# Computed mean nearest-neighbour distance and bulk modulus for crystals of space group Imm2

Listed below are the mean nearest-neighbour distance and bulk modulus of 6 crystals of space group Imm2, as calculated with PBE+D3 in CP2K.

```
crystal      mean nearest-neighbour distance (Å)  bulk modulus (GPa)
In3As2P                                   2.6052                  55
Ge9Sn                                     2.5109                  54
Al2Ga3Sb3P2                               2.4756                  59
GePb3C2                                   2.3974                  58
GeSn3C2                                   2.2893                  82
Al2Ga3Sb3N2                               2.1789                  72
```

The largest mean nearest-neighbour distance in the table belongs to In3As2P, at 2.6052 Å, and the smallest to Al2Ga3Sb3N2, at 2.1789 Å. Crystals with a higher bulk modulus mostly have a smaller mean nearest-neighbour distance, though not every pair follows this. For In3As2P and Ge9Sn the tendency is reversed: bulk modulus 55 GPa against 54 GPa, mean nearest-neighbour distance 2.6052 Å against 2.5109 Å, so In3As2P has the higher bulk modulus but the larger mean nearest-neighbour distance.